The following table summarizes calculated volume per atom and minimum direct gap for 10 crystals of space group Pnma. The calculations employed r2SCAN+rVV10 as implemented in the unnamed plane-wave code.

\begin{tabular}{lrr}
\hline
crystal & volume per atom (Å³) & minimum direct gap (eV) \\
\hline
NaMgF3 & 10.97 & 8.1 \\
SnSO4 & 13.80 & 4.6 \\
HfO2 & 9.82 & 3.9 \\
SnSeO4 & 15.18 & 3.5 \\
MoO3 & 12.36 & 3.2 \\
Se2C & 28.60 & 2.4 \\
SnTeO4 & 16.81 & 2.2 \\
Te2C & 33.97 & 1.1 \\
GeSe & 23.77 & 1.0 \\
As2Se3 & 24.84 & 1.0 \\
\hline
\end{tabular}

Descending one group of the periodic table, as in SnSO4 4.6 eV, SnSeO4 3.5 eV, SnTeO4 2.2 eV, the minimum direct gap falls monotonically. The minimum direct gap generally runs counter to the volume per atom, being smaller in crystals whose volume per atom is larger. A counterexample is given by Se2C and GeSe. With a volume per atom of 28.60 Å³, Se2C exceeds GeSe (23.77 Å³) in this respect, but its minimum direct gap, 2.4 eV, is larger than the 1.0 eV found for GeSe. Separating the 4 crystals that contain selenium from the rest gives mean minimum direct gap values of 2.0 eV and 3.9 eV, respectively.